Crystals that contain hafnium compared by minimum direct gaps

For 11 crystals that contain hafnium, the minimum direct gaps given here were calculated with TPSS, using VASP. Relaxation of the crystal structures had been carried out beforehand with LDA. The mean atomic mass is included for reference. It is derived from the composition, not calculated.

| crystal | structure | mean atomic mass (u) | minimum direct gap (eV) |
|---|---|---|---|
| HfTiPb2O6 | Pmm2 | 73.68 | 2.352 |
| HfO2 | fluorite | 70.16 | 3.974 |
| BaSrHf2O6 | Fm-3m | 67.79 | 3.839 |
| HfWO5 | Pmn2_1 | 63.19 | 0.789 |
| ZrHf3O8 | P2/m | 62.89 | 4.019 |
| Hf3Ge3N8 | Pm | 61.82 | 1.570 |
| ZrHfO4 | Pmmn | 55.62 | 4.413 |
| HfSiO4 | I4_1md | 45.10 | 3.524 |
| HfSiGeO6 | P2 | 41.69 | 5.065 |
| HfSi2N4 | Pm | 41.53 | 2.682 |
| Li2HfMoO6 | R-3 | 38.43 | 2.544 |

The minimum direct gap does not appear to follow the mean atomic mass in any systematic way for the crystals listed here. Of all entries, the minimum direct gap is largest for HfSiGeO6 and smallest for HfWO5, the values being 5.065 eV and 0.789 eV respectively. Although the mean atomic mass of ZrHf3O8 (62.89 u) is close to that of Hf3Ge3N8 (61.82 u), their minimum direct gap values, 4.019 eV and 1.570 eV, are distinctly different.